A table of density of states near the Fermi level and change in volume per atom for point defects in crystals that contain aluminium

The table lists the density of states near the Fermi level and change in volume per atom of 9 point defects in crystals that contain aluminium, calculated with HSE06 in the unnamed code.

```
crystal    crystal structure                                            defect  DOS within 0.4 eV of the Fermi level (states/eV per atom)  change in volume (%)
AlRu               CsCl type                        Co-doped, cell of 32 atoms                                                        0.5                −0.781
Al                       fcc                                          6.25% Ta                                                        0.4                −0.448
Al2Pd           antifluorite                                          12.5% Pt                                                        0.3                 0.025
Al2Cu                 I4/mcm                                            25% Cd                                                        0.3                 8.091
AlNi               CsCl type                        Bi-doped, cell of 32 atoms                                                        0.3                 5.705
TaNb3Al12               P2/m                        Ni-doped, cell of 32 atoms                                                        0.2                −0.210
AlB2                  P6/mmm                         P-doped, cell of 72 atoms                                                        0.1                 2.482
Al3AsN2                I-4m2  20% Se, −0.75% biaxial strain in the (001) plane                                                        0.1                 0.997
Zr2Al4C5                R-3m                         N-doped, cell of 33 atoms                                                        0.1                −1.010
```

Across the table, the density of states near the Fermi level varies without evident dependence on the change in volume per atom.